### Computed band gap, electron affinity and ionisation energy for films with (11-20) faces that contain selenium

The table lists the band gap, electron affinity and ionisation energy of 11 films with (11-20) faces that contain selenium, calculated with LDA in SIESTA 5.4.2. The structures had been relaxed with PBEsol before these calculations.

| crystal | crystal structure | film | band gap (eV) | electron affinity (eV) | ionisation energy (eV) |
|---|---|---|---|---|---|
| MgCdSe2(11-20) | P3m1 | 6.4 Å | 2.25 | 3.9 | 6.2 |
| GeSnSeS(11-20) | R3m | 4.0 Å | 1.03 | 3.9 | 4.9 |
| Zn4TeSe2S(11-20) | P3m1 | 8.0 Å | 2.16 | 3.7 | 5.8 |
| Zn2Cd3Se2S3(11-20) | R3m | 4.1 Å | 2.41 | 3.8 | 6.2 |
| ZnCdSeS(11-20) | P3m1 | 4.0 Å | 2.80 | 3.4 | 6.2 |
| Cd2TeSe(11-20) | P3m1 | 11.1 Å | 1.33 | 4.2 | 5.6 |
| Zn4HgTe2Se3(11-20) | R3m | 4.2 Å | 2.43 | 3.4 | 5.8 |
| Zn5Se2S3(11-20) | R3m | 3.9 Å | 3.30 | 2.8 | 6.1 |
| GeSe(11-20) | R3m | 3.9 Å | 0.86 | 4.2 | 5.1 |
| InAgSeS(11-20) | R3m | 3.8 Å | 2.67 | 3.6 | 6.2 |
| Sn5Se4S(11-20) | R-3m | 4.2 Å | 1.16 | 3.8 | 4.9 |

Averaged over the 5 crystals that contain zinc, the electron affinity is 3.4 eV, against 3.9 eV for the rest. In most cases, the larger the electron affinity, the smaller the band gap. MgCdSe2(11-20) runs against this trend: its electron affinity is larger than that of Sn5Se4S(11-20) (3.9 eV against 3.8 eV), yet its band gap is larger (2.25 eV against 1.16 eV).